Crystals of space group Cm that contain sulfur compared by density, formation energy and mean nearest-neighbour distance

Calculations with r2SCAN+D3(BJ) in the unnamed code supplied the density, formation energy and mean nearest-neighbour distance for the 7 crystals of space group Cm that contain sulfur listed here. Mean atomic masses follow from the chemical formulas and are therefore not computed quantities.

| crystal | density (g/cm³) | formation energy (eV/atom) | mean atomic mass (u) | mean nearest-neighbour distance (Å) |
|---|---|---|---|---|
| ZrHf3Se3S5 | 6.00 | -1.7614 | 85.3 | 2.57 |
| ZrHf3TeSe3S4 | 6.24 | -1.6455 | 93.3 | 2.60 |
| ZrHf2Nb2S10 | 5.01 | -1.6095 | 63.6 | 2.50 |
| NbWSe2S2 | 7.00 | -0.9629 | 83.1 | 2.46 |
| Ga4SeS3 | 4.23 | -0.7932 | 56.8 | 2.34 |
| BiSb2AsS6 | 4.80 | -0.3106 | 72.0 | 2.45 |
| AlGa2Ag3Se3S3 | 5.13 | -0.2993 | 68.6 | 2.37 |

The highest density in the table belongs to NbWSe2S2 (7.00 g/cm³), the lowest to Ga4SeS3 (4.23 g/cm³). Crystals with a higher density tend, on the whole, to have a higher mean atomic mass as well. The tendency does not hold everywhere. For ZrHf2Nb2S10, the density is 5.01 g/cm³, above the 4.80 g/cm³ of BiSb2AsS6, but the mean atomic mass of ZrHf2Nb2S10, 63.6 u, is lower than that of BiSb2AsS6, 72.0 u. With a volume per atom of 24.883 Å³, against 21.074 Å³ for ZrHf2Nb2S10, the atoms of BiSb2AsS6 are spread out enough to make it the less dense of the two, even though they are heavier.